The table below lists the shear modulus and density of 15 crystals of space group Pm, calculated with SevenNet-0 in SevenNet.

```
crystal         shear modulus (GPa)  density (g/cm³)
Ti3Nb2Cr3N8                    60.8              6.3
Fe2CoNiPt3Rh                   57.5             14.2
PdPt3Ge4                       16.7             12.1
AlIn5P6                        28.7              4.3
CuAg11Sn4                      11.0              9.4
TiNb2Al5Co4                    46.0              6.0
Y2Sc6AlInN10                   90.8              5.1
Pd3PtGe4                       18.1             10.0
BaCaLiMgZn2                     6.9              3.5
Ni3Pd2PtIr2Si4                 29.2             11.3
Mg3Zn2CdO6                     38.5              4.4
BaSr2PbHF7                     23.6              5.0
Ni3PtSi3Ge                     35.9              8.2
CoPtSiGe                       40.6             10.5
Ni4Si3Ge                       35.5              6.5
```

In terms of shear modulus, the extremes are Y2Sc6AlInN10 (90.8 GPa) and BaCaLiMgZn2 (6.9 GPa). Sorting by shear modulus does not bring the density into any recognisable order.